Calculated volume per atom, density and band gap of crystals that contain sulfur

The following entries cover 10 crystals that contain sulfur. Their volume per atom, density and band gap are calculated values, obtained with vdW-DF-cx in SIESTA 5.4.2. The mean atomic mass is not a calculated result but follows directly from the formula.

| crystal | volume per atom (Å³) | density (g/cm³) | band gap (eV) | mean atomic mass (u) |
|---|---|---|---|---|
| Ba2S3 (I4_1md) | 28.1 | 4.384 | 1.29 | 74.17 |
| WS2 (R3m) | 17.7 | 7.766 | 0.93 | 82.65 |
| GeS2 (P4_2/nmc) | 21.8 | 3.478 | 0.87 | 45.58 |
| Pb2TeS (R-3m) | 30.1 | 7.930 | 0.61 | 143.51 |
| MoSeS (P-3m1) | 19.0 | 6.031 | 0.60 | 68.99 |
| WTeS (R3m) | 21.3 | 8.946 | 0.55 | 114.50 |
| PtSnSe3S (Pm) | 22.8 | 7.079 | 0.15 | 97.13 |
| HgSnS2 (P4mm) | 24.1 | 6.611 | 0.00 | 95.86 |
| TaNbS5 (Amm2) | 24.1 | 4.277 | 0.00 | 62.02 |
| Ti2CS (P6_3/mmc) | 12.3 | 4.716 | 0.00 | 34.95 |

No consistent connection between the band gap and the mean atomic mass can be seen among these crystals.